## Computed maximum shift of a host atom and defect formation energy for a set of hydrogen interstitials

Listed in the table are the maximum shift of a host atom and defect formation energy of 14 hydrogen interstitials, computed with PET-OMat-S using the UPET code.

```
crystal    crystal structure                                                                   defect  max. shift of a host atom (Å)  defect formation energy (eV)
WSi2                  I4/mmm                                         H interstitial, cell of 28 atoms                          0.148                         1.410
Zr                       hcp                                         H interstitial, cell of 37 atoms                          0.039                        −0.518
Rb2MnS2                 Ibam                                         H interstitial, cell of 31 atoms                          0.435                         0.854
NaFeAs                P4/nmm                                         H interstitial, cell of 25 atoms                          0.196                         0.460
MgO                 wurtzite                                         H interstitial, cell of 37 atoms                          0.843                         1.973
AgP2                  P2_1/c                                         H interstitial, cell of 25 atoms                          0.409                         1.060
AlAgO2              P6_3/mmc                                         H interstitial, cell of 33 atoms                          0.077                         1.368
TaNb2C3                 P2/m                                         H interstitial, cell of 25 atoms                          0.158                         1.699
Au                       fcc                                         H interstitial, cell of 28 atoms                          0.099                         0.657
W2B                   I4/mcm  H interstitial, −2% biaxial strain in the (001) plane, cell of 25 atoms                          0.047                         0.769
Al2PN                    R3m                                         H interstitial, cell of 29 atoms                          0.859                         0.482
Si6Ge3C                   Cm                                         H interstitial, cell of 31 atoms                          0.613                        −0.250
Ta4NbC5                 C2/m                                         H interstitial, cell of 31 atoms                          0.154                         1.876
MgZn2CdO4                 Pm                                         H interstitial, cell of 33 atoms                          0.889                         0.535
```

In this table the maximum shift of a host atom and the defect formation energy show no clear relation to each other.

The defects are taken as neutral. Their energies are given for atoms exchanged with the pure elements.